The table gives the electron affinity, ionisation energy and minimum direct gap calculated for 10 films that contain aluminium. The calculations were performed with VASP 6.6.1 at the r2SCAN+D3(BJ) level. The atomic positions and cell parameters had been optimized with PBEsol before these calculations were performed.

<table>
<tr><th>crystal</th><th>crystal structure</th><th>film</th><th>electron affinity (eV)</th><th>ionisation energy (eV)</th><th>minimum direct gap (eV)</th></tr>
<tr><td>Al2O3(0001)</td><td>–</td><td>9 Å, Al at the surface</td><td>1.35</td><td>7.03</td><td>5.712</td></tr>
<tr><td>AlN(10-10)</td><td>wurtzite</td><td>5.4 Å</td><td>2.89</td><td>5.92</td><td>3.135</td></tr>
<tr><td>Al3As2P(11-20)</td><td>P3m1</td><td>4.0 Å</td><td>3.68</td><td>6.02</td><td>2.548</td></tr>
<tr><td>AlInAsP(11-20)</td><td>P3m1</td><td>8.2 Å</td><td>3.73</td><td>5.72</td><td>2.131</td></tr>
<tr><td>AlP(110)</td><td>zinc blende</td><td>7.7 Å</td><td>4.33</td><td>6.06</td><td>2.090</td></tr>
<tr><td>Al2Ga2InP5(100)</td><td>I-4m2</td><td>3.9 Å</td><td>3.69</td><td>5.67</td><td>2.081</td></tr>
<tr><td>Al6As5P(010)</td><td>Cm</td><td>18.0 Å</td><td>4.41</td><td>5.69</td><td>1.788</td></tr>
<tr><td>Al4C3(11-20)</td><td>R-3m</td><td>8.3 Å</td><td>3.69</td><td>4.90</td><td>1.440</td></tr>
<tr><td>Al7Sb2As5(110)</td><td>–</td><td>14 Å, Sb at the surface</td><td>4.43</td><td>4.96</td><td>1.249</td></tr>
<tr><td>Al3GaSb4(11-20)</td><td>R3m</td><td>10.9 Å</td><td>4.27</td><td>4.97</td><td>1.152</td></tr>
</table>

In most cases, the minimum direct gap is larger where the ionisation energy is higher. A deviation is observed for AlP(110) compared with AlN(10-10). Its ionisation energy is higher (6.06 eV against 5.92 eV), but its minimum direct gap (2.090 eV) is smaller than that of AlN(10-10) (3.135 eV).

Another deviation is observed for Al3GaSb4(11-20), whose ionisation energy is higher than that of Al4C3(11-20) (4.97 eV versus 4.90 eV). Nevertheless, the minimum direct gap obtained for Al3GaSb4(11-20), 1.152 eV, is smaller than the 1.440 eV found for Al4C3(11-20). Among the crystals considered, Al2O3(0001) has the largest minimum direct gap, at 5.712 eV, while the smallest minimum direct gap, 1.152 eV, is obtained for Al3GaSb4(11-20).